Defect formation energy and maximum gap near the Fermi level of point defects in crystals that contain gallium

The table below lists the defect formation energy and maximum gap near the Fermi level of 9 point defects in crystals that contain gallium, all calculated with PBEsol in the unnamed code.

| crystal | crystal structure | defect | defect formation energy (eV) | max. gap near the Fermi level (eV) |
|---|---|---|---|---|
| GaInTeSe | – | Se-on-Te antisite, sheet, cell of 36 atoms | -0.657 | 0.529 |
| Al5GaAs3P3 | P3m1 | Ga-on-Al antisite (site 3 of 5), cell of 48 atoms | 0.279 | 1.193 |
| Y2GaInN4 | R-3m | Y interstitial, cell of 33 atoms | 1.072 | 0.538 |
| Ga2AsP | Cm | H interstitial, −0.75% biaxial strain in the (11-20) plane, cell of 37 atoms | 1.713 | 0.790 |
| AlGaS3 | R3c | S vacancy, cell of 39 atoms | 2.589 | 1.548 |
| AlGa2N3 | P6_3mc | N vacancy (next to 4 Ga), cell of 47 atoms | 3.586 | 1.847 |
| Ga2O3 | R-3c | Ga vacancy, cell of 39 atoms | 4.513 | 2.559 |
| Al2Ga2GeO8 | C2/m | O vacancy (next to 2 Al and 1 Ge), cell of 38 atoms | 5.215 | 2.215 |
| AlGa2InO6 | Cm | Ga vacancy (6-fold site), cell of 29 atoms | 9.096 | 1.590 |

On the whole, crystals with a higher defect formation energy also have a larger maximum gap near the Fermi level, though the pattern is not without exceptions. The tendency does not always hold. For the Ga vacancy in AlGa2InO6 the defect formation energy is 9.096 eV, for the Ga vacancy in Ga2O3 it is 4.513 eV. The maximum gap near the Fermi level of the Ga vacancy in AlGa2InO6 is 1.590 eV, which is smaller than the 2.559 eV of the Ga vacancy in Ga2O3. The defect formation energy spans from -0.657 eV for the Se-on-Te antisite in GaInTeSe up to 9.096 eV for the Ga vacancy in AlGa2InO6. Among the crystals, 3 contain oxygen. Their mean defect formation energy is 6.275 eV, whereas that of the others is 1.430 eV.

The defects carry no charge, and the energies assume that atoms are exchanged with the pure elements.